**Calculated electron affinity, mean nearest-neighbour distance and interlayer binding energy of sheets that contain sulfur**

For each of 6 sheets that contain sulfur, the table gives the electron affinity, mean nearest-neighbour distance and interlayer binding energy, computed with PBE+D3(BJ) using the GPAW code.

```
crystal,form,electron affinity (eV),mean nearest-neighbour distance (Å),binding energy of the two layers (J/m²)
GaS,"parallel, S over a hollow",3.89,2.36,0.28
InS,"parallel, S over In",4.68,2.53,0.29
In2S3,"parallel, S over a deeper S",5.86,2.58,0.34
HfSeS,"parallel, S over Se",5.10,2.59,0.27
ZrSeS,"parallel, Se over Se",5.22,2.60,0.41
Bi2Te2S,"turned 180°, Te over Te",4.43,3.00,0.23
```

Where the interlayer binding energy is higher, the electron affinity is usually larger as well. The trend is not without exceptions. The interlayer binding energy of GaS is higher than that of HfSeS, 0.28 J/m² compared with 0.27 J/m², but the electron affinity of GaS is smaller: 3.89 eV against 5.10 eV. In2S3 has the largest electron affinity in the table, 5.86 eV, and GaS the smallest electron affinity, 3.89 eV.